### Computed band gaps for crystals of space group Cmmm that contain tin

Below are 12 crystals of space group Cmmm that contain tin with their band gaps, calculated with LAK using VASP. All structures had been relaxed with PBEsol before these calculations. The mean atomic mass comes straight from the formula, not from the calculations.

| crystal | band gap (eV) | mean atomic mass (u) |
|---|---|---|
| Ti2SnPb3O9 | 2.94 | 65.34 |
| Si2GeSnO8 | 3.65 | 31.29 |
| Sn | 0.00 | 118.71 |
| RuSnS4 | 0.00 | 58.00 |
| Sn4TeSeS2 | 0.00 | 93.19 |
| SnSiO4 | 3.21 | 35.13 |
| SiGeSn2O8 | 2.47 | 38.84 |
| VSnO4 | 0.77 | 38.94 |
| ZrSn2O | 0.00 | 86.16 |
| GeSn3O8 | 1.94 | 46.40 |
| Si3SnO8 | 4.54 | 27.58 |
| ZnSn3O4 | 0.00 | 60.69 |

Crystals that contain silicon (4 of them) average 3.47 eV in band gap, against 0.71 eV for the remainder. As a rule, a higher mean atomic mass comes with a smaller band gap here, with some exceptions. The tendency does not hold for Ti2SnPb3O9 and VSnO4. With 65.34 u, Ti2SnPb3O9 has a higher mean atomic mass than VSnO4 (38.94 u), while its band gap, 2.94 eV, is larger than that of VSnO4 (0.77 eV).